We calculated the density and band gap of 8 crystals that contain oxygen with PBEsol. The calculations were run in ABINIT 10.8.3, and the results are collected in the table below.

```
crystal,structure,density (g/cm³),band gap (eV)
Y2VInO7,Cm,4.5,3.2
CeGaO3,cubic perovskite,7.5,0.0
MoSnPbO6,P312,6.7,0.8
HfO2,Pca2_1,10.7,4.4
Ba3HfSn2O9,P4/mmm,7.6,1.5
ZnCdGe2O6,R3,6.6,2.0
BaSrCu4O4,I-4m2,5.9,1.5
BaMoO3,cubic perovskite,7.2,0.0
```

Among these crystals the density is highest for HfO2 and lowest for Y2VInO7, with values of 10.7 g/cm³ and 4.5 g/cm³. Knowing the density of a crystal here tells one little about its band gap.

Whether all of these crystals can be prepared is not something these calculations can answer. Some are known only from calculations.